Calculations with PBEsol in VASP provide the Debye temperature and mean nearest-neighbour distance of the 7 crystals of space group Pmmn compiled below.

```
crystal,elastic Debye temperature (K),mean nearest-neighbour distance (Å)
NiSi,519,2.33
AlCu,420,2.49
CuAg,259,2.64
PtRu5,491,2.62
Zr2CN,724,2.29
ZrHfN2,577,2.25
CuIr,340,2.58
```

Among the entries, the largest mean nearest-neighbour distance belongs to CuAg, at 2.64 Å, and the smallest to ZrHfN2, at 2.25 Å. For the majority of entries, a larger mean nearest-neighbour distance is accompanied by a lower Debye temperature. PtRu5 and AlCu depart from this tendency. PtRu5 has the larger mean nearest-neighbour distance (2.62 Å against 2.49 Å), yet its Debye temperature (491 K) is higher than that of AlCu (420 K).